Calculated mean nearest-neighbour distance and surface energy of films with (001) faces

The table lists mean nearest-neighbour distance and surface energy for 12 films with (001) faces. All values were calculated with PET-OMat-S in UPET.

| crystal | crystal structure | film | mean nearest-neighbour distance (Å) | surface energy (J/m²) |
|---|---|---|---|---|
| MnFe2Co2(001) | C2/m | 9.1 Å | 2.4209 | 2.740 |
| ZnBi2O6(001) | P4_2/mnm | 14.9 Å | 2.1014 | 1.494 |
| Nb4N5(001) | I4/m | 8.6 Å | 2.0715 | 1.077 |
| TiIrSi2(001) | P2_1/m | 6.0 Å | 2.4033 | 1.821 |
| Ni2CuRu2(001) | C2/m | 5.4 Å | 2.4937 | 3.120 |
| LiCu2F5(001) | Cmcm | 4.9 Å | 1.8924 | 0.443 |
| MgS(001) | rock salt | 10.4 Å | 2.5658 | 0.380 |
| Al2Ga(001) | I4/mmm | 11.7 Å | 2.8742 | 0.844 |
| BaSi2(001) | P4_332 | 15.0 Å | 2.7207 | 0.509 |
| ZrNi4As2(001) | P4_2/mnm | 7.4 Å | 2.4007 | 1.591 |
| RuSi(001) | P2_13 | 9.3 Å | 2.4232 | 2.095 |
| PtBi2(001) | Pa-3 | 13.4 Å | 2.7841 | 0.388 |

Of these crystals, Ni2CuRu2(001) has the highest surface energy, at 3.120 J/m². MgS(001) has the lowest surface energy, at 0.380 J/m². The surface energy and the mean nearest-neighbour distance show no clear relation here.